# Density, Fermi velocity and lattice parameter a of crystals of space group R3m

Here you will find calculated values of the density, Fermi velocity and lattice parameter a for 7 crystals of space group R3m. The calculations were done with PW91 in GPAW 26.7.0.

| crystal | density (g/cm³) | mean Fermi velocity (×10⁵ m/s) | a (Å) |
|---|---|---|---|
| Si3C | 2.7 | 6.3 | 3.412 |
| TaSiGeC | 7.2 | 5.4 | 3.498 |
| NbSiGeC | 5.0 | 4.5 | 3.499 |
| ZrSiGeC | 4.5 | 5.0 | 3.722 |
| ScAuTe2 | 6.1 | 2.4 | 4.488 |
| YAuTe2 | 6.2 | 2.0 | 4.585 |
| InAuTe2 | 6.8 | 4.0 | 4.619 |

The Fermi velocity and the lattice parameter a tend to run in opposite directions here: a higher Fermi velocity usually comes with a smaller lattice parameter a. ZrSiGeC and NbSiGeC go against this tendency. The Fermi velocity of ZrSiGeC (5.0 ×10⁵ m/s) is higher than that of NbSiGeC (4.5 ×10⁵ m/s), yet its lattice parameter a (3.722 Å) is larger than the lattice parameter a of NbSiGeC (3.499 Å). For the 3 crystals in the table that contain tellurium, the Fermi velocity averages 2.8 ×10⁵ m/s, while the remaining crystals average 5.3 ×10⁵ m/s. The highest Fermi velocity in the table belongs to Si3C, at 6.3 ×10⁵ m/s. The lowest belongs to YAuTe2, at 2.0 ×10⁵ m/s.

The densities here are likely slightly too low, since PW91 usually gives volumes slightly larger than measured. These results do not tell whether every crystal listed can actually be made. Some are known only from calculations.